### Band gap and mean nearest-neighbour distance of crystals of space group Pm

In the following table, 13 crystals of space group Pm are compared by their band gap and mean nearest-neighbour distance. These values come from calculations with r2SCAN+D3(BJ) in the unnamed code. The mean atomic mass is included for comparison. It is found from the formula rather than from the calculations.

```
crystal      mean atomic mass (u)  band gap (eV)  mean nearest-neighbour distance (Å)
HfTiTe6                    123.99          0.000                                 2.84
Re2W2Se7S                  110.41          0.000                                 2.47
W3MoTe4S4                  107.18          0.000                                 2.52
Hf2ReWSe3S5                 93.69          0.000                                 2.47
VMo3Te5S3                   89.41          0.000                                 2.54
HfTiSe6                     87.52          0.333                                 2.49
Mg3CdTe4                    86.97          2.447                                 2.79
CdSnO2                      65.78          0.689                                 2.13
Nb2CN                       52.96          0.000                                 2.18
HfTiS6                      52.34          0.857                                 2.29
ZrHfSiGeO8                  41.54          4.503                                 1.78
HfTiO6                      40.29          2.532                                 1.77
Mg8TeSeS6                   37.09          2.718                                 2.47
```

There is a general tendency for the mean nearest-neighbour distance and the mean atomic mass to rise together, so a larger mean nearest-neighbour distance usually comes with a higher mean atomic mass. Mg3CdTe4 departs from this tendency: its mean nearest-neighbour distance is larger than that of Re2W2Se7S (2.79 Å against 2.47 Å), yet its mean atomic mass is lower (86.97 u against 110.41 u).